Below you'll find mean nearest-neighbour distance, minimum direct gap, electron affinity and surface energy for 11 films that contain gallium. These are calculated values (PBEsol, run in VASP).

| crystal | crystal structure | film | mean nearest-neighbour distance (Å) | minimum direct gap (eV) | electron affinity (eV) | surface energy (J/m²) |
|---|---|---|---|---|---|---|
| Ga3AsN2(100) | Imm2 | 5.1 Å | 1.9893 | 1.3 | 4.3 | 1.025 |
| Al3Ga2AsP4(11-20) | R3m | 5.8 Å | 2.3498 | 0.4 | 5.2 | 0.954 |
| Al3Ga2As2P3(010) | Cm | 5.9 Å | 2.3624 | 0.6 | 5.1 | 0.918 |
| Al3GaP4(010) | Cm | 7.7 Å | 2.3235 | 1.8 | 4.0 | 0.860 |
| Al3Ga2As5(11-20) | R3m | 6.0 Å | 2.4452 | 0.4 | 5.0 | 0.808 |
| Ga3As2P(100) | Imm2 | 5.9 Å | 2.3793 | 0.7 | 4.9 | 0.792 |
| AlGa2SbP2(11-20) | P3m1 | 8.0 Å | 2.3876 | 1.2 | 4.2 | 0.643 |
| Ga5InAs6(10-10) | P31m | 6.1 Å | 2.4460 | 1.3 | 4.5 | 0.609 |
| AlGa2Sb3(100) | Imm2 | 8.7 Å | 2.6457 | 0.7 | 4.1 | 0.582 |
| Al2GaInS6(010) | Cm | 3.7 Å | 2.2266 | 1.4 | 4.2 | 0.461 |
| GaInS3(10-10) | R32 | 7.3 Å | 2.3499 | 1.5 | 4.9 | 0.117 |

Split the table by whether the crystals contain arsenic: the 6 that do average 0.8 eV in minimum direct gap, the others 1.3 eV. The minimum direct gap and the electron affinity tend to move in opposite directions here. Where the minimum direct gap is larger, the electron affinity is usually smaller. A case that breaks the pattern is GaInS3(10-10). Its minimum direct gap is larger than that of AlGa2Sb3(100) (1.5 eV vs. 0.7 eV), and still its electron affinity is larger, 4.9 eV against 4.1 eV for AlGa2Sb3(100).